### Calculated surface energy and work function for films that contain tin

The table lists surface energy and work function for 6 films that contain tin, calculated with LDA in Quantum ESPRESSO 7.5.

| crystal | crystal structure | film | surface energy (J/m²) | work function (eV) |
|---|---|---|---|---|
| AuSn4(110) | Ccce | 8.5 Å | 0.60 | 4.35 |
| ZrHfNi2Sn2(11-20) | R3m | 8.5 Å | 2.25 | 4.37 |
| SnPbSb2(11-20) | P-6m2 | 5.1 Å | 0.39 | 4.61 |
| CoSn(10-10) | P6/mmm | 10.5 Å | 1.80 | 4.61 |
| AuSn(11-20) | NiAs type | 6.5 Å | 0.93 | 4.65 |
| Si2Ge2SnC(100) | Imm2 | 5.6 Å | 1.29 | 5.00 |

Knowing the surface energy of an entry says little about its work function in this table. The surface energy ranges from 0.39 J/m² for SnPbSb2(11-20) to 2.25 J/m² for ZrHfNi2Sn2(11-20).